### Crystals of space group Pmn2_1: minimum direct gaps

We calculated the minimum direct gaps of 6 crystals of space group Pmn2_1. The method was revTPSS, and the program was VASP 6.6.1. Before these calculations, all structures had been relaxed with r2SCAN. Unlike the other columns, the mean atomic mass is not computed. It is fixed by the composition.

| crystal | minimum direct gap (eV) | mean atomic mass (u) |
|---|---|---|
| Pb2SeS | 0.42 | 131.36 |
| CdHgS2 | 0.40 | 94.28 |
| Cd2SeS | 0.89 | 83.96 |
| HfWO5 | 1.02 | 63.19 |
| MgCu2SiSe4 | 1.09 | 61.92 |
| WSnO5 | 1.29 | 54.65 |

The minimum direct gap of WSnO5 is the largest in this set, at 1.29 eV. At the other end, CdHgS2 has a minimum direct gap of 0.40 eV. In this table, the mean atomic mass mostly falls as the minimum direct gap rises. A few crystals may depart from this. Compare Pb2SeS with CdHgS2. The minimum direct gap is 0.42 eV for Pb2SeS and 0.40 eV for CdHgS2. The mean atomic mass, however, is 131.36 u for Pb2SeS and 94.28 u for CdHgS2, so that of Pb2SeS is higher. Splitting the table helps here. The 3 crystals that contain sulfur average 0.57 eV in minimum direct gap, and the rest average 1.13 eV.